Minimum direct gaps, computed for crystals of space group Pmm2 that contain selenium

This table covers 17 crystals of space group Pmm2 that contain selenium. Their minimum direct gaps were calculated with HSE06 using VASP. All structures were first relaxed with r2SCAN. Mean atomic masses in the table come directly from the formulas, not from the calculations.

| crystal | mean atomic mass (u) | minimum direct gap (eV) |
|---|---|---|
| Mg8Te7Se | 72.9 | 3.00 |
| MgCdSeS | 61.9 | 2.64 |
| MgZn5Se6 | 68.8 | 2.58 |
| BeCdSeS | 58.1 | 2.54 |
| MgPbSeS | 85.6 | 2.44 |
| ZnBeTeSe | 70.2 | 2.34 |
| Zn3CdSe4 | 78.1 | 2.10 |
| ZnCdSeS | 72.2 | 2.02 |
| CdPbSeS | 107.7 | 2.01 |
| Zn8Te7Se | 93.5 | 1.95 |
| BeCdTeSe | 82.0 | 1.85 |
| HgPbSeS | 129.7 | 1.62 |
| ZnCdTeSe | 96.1 | 1.45 |
| Cd8Te7Se | 117.0 | 1.38 |
| ZnHgSeS | 94.3 | 1.08 |
| CdHgSeS | 106.0 | 0.85 |
| NaLiSb2Se4 | 73.7 | 0.52 |

Mg8Te7Se shows the largest minimum direct gap in the table (3.00 eV), while NaLiSb2Se4 shows the smallest (0.52 eV). In most cases, a crystal whose minimum direct gap is larger has a lower mean atomic mass. Against the trend, CdPbSeS combines a larger minimum direct gap than NaLiSb2Se4 (2.01 eV versus 0.52 eV) with a higher mean atomic mass (107.7 u versus 73.7 u). Split by whether they contain magnesium, the crystals give mean minimum direct gaps of 2.67 eV for the 4 that do and 1.67 eV for the others. ZnCdSeS and CdPbSeS have nearly the same minimum direct gap, 2.02 eV and 2.01 eV, but clearly different mean atomic masses, 72.2 u and 107.7 u.